### Change in volume per atom, density of states near the Fermi level and substitution energy of point defects in crystals that contain tin

We report change in volume per atom, density of states near the Fermi level and substitution energy of 8 point defects in crystals that contain tin, all computed with PBE using the unnamed plane-wave code.

| crystal | crystal structure | defect | change in volume (%) | DOS within 0.4 eV of the Fermi level (states/eV per atom) | substitution energy (eV) |
|---|---|---|---|---|---|
| Si5Sn3 | R3m | Al-doped, cell of 32 atoms | −1.26 | 0.1 | 0.2 |
| Si2Ge5Sn | P3m1 | As-doped, cell of 32 atoms | −0.90 | 0.1 | 0.0 |
| Si3Ge5Sn2 | R3m | In-doped, cell of 30 atoms | −0.33 | 0.1 | 0.2 |
| Ni2AuSn | P4/mmm | In-doped, cell of 32 atoms | −0.07 | 0.6 | −0.1 |
| AlCu3Ag3Sn | Pm | Pd-doped, cell of 32 atoms | 0.46 | 0.3 | −0.9 |
| LaNi2SiSn | I4mm | As-doped, cell of 25 atoms | 0.50 | 0.7 | −0.3 |
| Mg6AlSn | P-6m2 | In-doped, cell of 24 atoms | 0.78 | 0.4 | 0.1 |
| Zn3Ag3Sn2 | Pmm2 | Bi-doped, cell of 32 atoms | 2.01 | 0.3 | 0.2 |

Crystals with a larger change in volume per atom mostly have a higher density of states near the Fermi level as well. An exception is Bi-doped Zn3Ag3Sn2: its change in volume per atom is larger than that of In-doped Ni2AuSn (2.01 % against −0.07 %), yet its density of states near the Fermi level is lower (0.3 states/eV per atom against 0.6 states/eV per atom). Among these crystals, Bi-doped Zn3Ag3Sn2 shows the largest change in volume per atom and Al-doped Si5Sn3 the smallest, with 2.01 % and −1.26 %. Crystals that contain silicon (4 in total) average −0.50 % in change in volume per atom, the others 0.79 %.

Only neutral defects are considered, with atoms exchanged with the pure elements.